# Results: density and volume per atom of crystals of space group P-3m1 that contain antimony

In the table, 14 crystals of space group P-3m1 that contain antimony are listed together with their density and volume per atom, obtained from PBE+D3(BJ) calculations performed in VASP 6.6.1. No calculation is involved in the mean atomic mass, which is determined by the formula.

```
crystal    density (g/cm³)  mean atomic mass (u)  volume per atom (Å³)
SbTe                 6.663                   125                 31.07
Sb2Te                6.688                   124                 30.71
Hg2Sb2Te5            7.999                   143                 29.59
Sb3TeSe2             6.415                   108                 28.08
Sb2Se3               5.910                    96                 27.00
Sb4SeS               6.248                   100                 26.49
Cu2Sb2Te5            7.299                   112                 25.49
Cu2Sb2Se5            6.639                    85                 21.27
AlB2Sb3              5.598                    69                 20.46
Cu2Sb2S5             5.226                    59                 18.75
B2SbAs3              5.828                    61                 17.48
HfSb2H2O6            5.122                    47                 15.33
TiSb2H2O6            4.039                    35                 14.56
Al2B4SbN5            3.270                    24                 12.23
```

The lowest density was calculated for Al2B4SbN5, 3.270 g/cm³, whereas Hg2Sb2Te5 reaches the highest density in the set, 7.999 g/cm³. A broad positive relation between density and mean atomic mass is observed: a higher density mostly goes with a higher mean atomic mass.

A counterexample is Cu2Sb2Te5, whose density (7.299 g/cm³) is higher than that of SbTe (6.663 g/cm³) but whose mean atomic mass (112 u) is lower than the value for SbTe (125 u). Although the atoms of SbTe are heavier, it is the less dense of the two, because they take up more room: 31.07 Å³ per atom against 25.49 Å³ for Cu2Sb2Te5. For Cu2Sb2Se5 and Sb4SeS, the tendency is not followed either. Cu2Sb2Se5 is found to have the higher density of the two (6.639 g/cm³ and 6.248 g/cm³, respectively), whereas the mean atomic mass calculated for Cu2Sb2Se5 (85 u) is lower than that calculated for Sb4SeS (100 u). The volume per atom is 26.49 Å³ for Sb4SeS and 21.27 Å³ for Cu2Sb2Se5. This difference accounts for the lower density of Sb4SeS, even though its atoms are heavier. A steady increase of the density is observed on going down the group in Cu2Sb2S5 5.226 g/cm³, Cu2Sb2Se5 6.639 g/cm³, Cu2Sb2Te5 7.299 g/cm³. A mean density of 7.013 g/cm³ is obtained for the 5 crystals that contain tellurium, compared with 5.320 g/cm³ for the others.